LDA calculations in FLEUR MaX-R8.1 supplied the band gaps of the 6 crystals of space group P-6m2 that contain selenium in the following table. No relaxation was performed at this stage. The structures had already been relaxed with rev-vdW-DF2. The mean atomic mass is not a calculated result. It follows directly from the chemical formula.

```
crystal,band gap (eV),mean atomic mass (u)
In2SeS,0.3,85.2
TiMoSe4,0.0,76.6
TiReSe4,0.0,91.7
Ga2SeS,0.8,62.6
TaMoSe2S2,0.0,83.2
Al2SeS,1.1,41.2
```

Each step down the group gives a lower value of band gap: Al2SeS 1.1 eV, Ga2SeS 0.8 eV, In2SeS 0.3 eV. On the whole, the band gap is smaller where the mean atomic mass is higher. In2SeS and TiMoSe4 do not fit the pattern. With 85.2 u, In2SeS has a higher mean atomic mass than TiMoSe4 with 76.6 u, yet the band gap of In2SeS (0.3 eV) is larger than that of TiMoSe4 (0.0 eV).